Calculations with PBEsol in Elk were carried out for 9 crystals that contain sulfur, and the resulting band gaps are tabulated below. Values of the mean atomic mass derive from the formula rather than from the calculations.

```
crystal,mean atomic mass (u),band gap (eV)
FeS (NiAs type),43.95,0.000
Y3ScS4 (Pm-3m),54.99,0.000
Nb2SeS (P-6m2),74.21,0.000
CrS (NiAs type),42.03,0.000
Al2In2SeS3 (Pm),57.34,1.333
BaS3 (P-42_1m),58.38,1.342
Rb2S (antifluorite),67.67,1.994
Rb2S (P6_3/mmc),67.67,2.058
RbLiS (P4/nmm),41.49,2.866
```

The band gap and the mean atomic mass do not appear to be related in any clear way here. Averaged over the 3 crystals that contain rubidium, the band gap is 2.306 eV. Over the other crystals it is 0.446 eV.